The following 11 crystals that contain antimony are shown with minimum direct gaps. The calculations used LDA and were run in GPAW. The crystal structures used here were relaxed beforehand with r2SCAN+D3(BJ). The mean atomic mass comes from the chemical formula, not from the calculations.

| crystal | structure | mean atomic mass (u) | minimum direct gap (eV) |
|---|---|---|---|
| Sb2S3 | C2/m | 68 | 1.024 |
| SbSBr | Pnma | 78 | 1.666 |
| SbSCl | Pnma | 63 | 1.662 |
| Bi3SbTe6 | Pm | 151 | 0.269 |
| Ga3SbTe4Se2 | Pm | 100 | 0.526 |
| SbI3 | P6_3 | 126 | 1.869 |
| Sb4Se3S3 | Pm | 82 | 0.906 |
| SbSI | Pnma | 94 | 1.549 |
| SbAsI6 | R3 | 120 | 1.901 |
| YSbI6 | R3 | 122 | 2.584 |
| Bi2Sb4Te8Se | Cm | 134 | 0.223 |

YSbI6 has the largest minimum direct gap in the table, 2.584 eV. Bi2Sb4Te8Se has the smallest minimum direct gap, 0.223 eV. In this table, the mean atomic mass does not clearly track the minimum direct gap. Along SbSCl 1.662 eV, SbSBr 1.666 eV, SbSI 1.549 eV, one element is replaced by the next one down its group. The minimum direct gap does not move the same way each time. Crystals that contain tellurium, 3 of them, have a mean minimum direct gap of 0.339 eV. The remaining ones have a mean of 1.645 eV.